For each of 8 crystals that contain hafnium the table gives volume per atom and band gap from vdW-DF calculations run in SIESTA.

```
crystal    structure  volume per atom (Å³)  band gap (eV)
ZrHfTi2O8       C222                13.401            2.1
Ba2HfTiO6      Fm-3m                14.330            2.3
Hf2SnPbO6       Amm2                15.023            2.5
HfNbC2        P4/mmm                12.221            0.0
Sr2HfRuO6       I4/m                13.604            0.0
Hf4C3O          Cmmm                12.788            0.0
HfTiN2        P4/mmm                11.150            0.0
SrHfO3        I4/mcm                14.343            4.0
```

A larger volume per atom generally goes with a larger band gap here, though not in every case. An exception: Hf2SnPbO6 has a larger volume per atom than SrHfO3 (15.023 Å³ against 14.343 Å³), yet its band gap is smaller (2.5 eV against 4.0 eV). Ba2HfTiO6 and SrHfO3 have nearly the same volume per atom (14.330 Å³ and 14.343 Å³) but clearly different band gaps (2.3 eV and 4.0 eV).